Poisson's ratio, maximum zone-centre phonon frequency without LO shift and Young's modulus of crystals of space group Ima2

This table holds Poisson's ratio, maximum zone-centre phonon frequency without LO shift and Young's modulus for 7 crystals of space group Ima2. The calculations used MACE-MPA-0 as implemented in MACE.

```
crystal,Poisson's ratio,"max. phonon at Γ, no LO shift (cm⁻¹)",Young's modulus (GPa)
TiCoMo,0.3749,254,144.0
FeSiPb,0.3342,196,88.2
Ba2ZnBiAs,0.2999,156,38.1
FeNiB,0.2836,486,305.2
Hf2TeS3,0.2461,308,55.1
CoNiB,0.3087,487,282.8
CoPdB,0.3807,417,149.1
```

Where the maximum zone-centre phonon frequency without LO shift is higher, the Young's modulus is usually higher too. Hf2TeS3 and TiCoMo break the trend. With 308 cm⁻¹, the maximum zone-centre phonon frequency without LO shift of Hf2TeS3 is higher than the 254 cm⁻¹ of TiCoMo. The Young's modulus of Hf2TeS3 is lower, though: 55.1 GPa against 144.0 GPa. In Young's modulus, Ba2ZnBiAs sits at the bottom with 38.1 GPa. FeNiB sits at the top with 305.2 GPa. The 3 crystals that contain boron have a mean Young's modulus of 245.7 GPa. For the others, the mean is 81.3 GPa.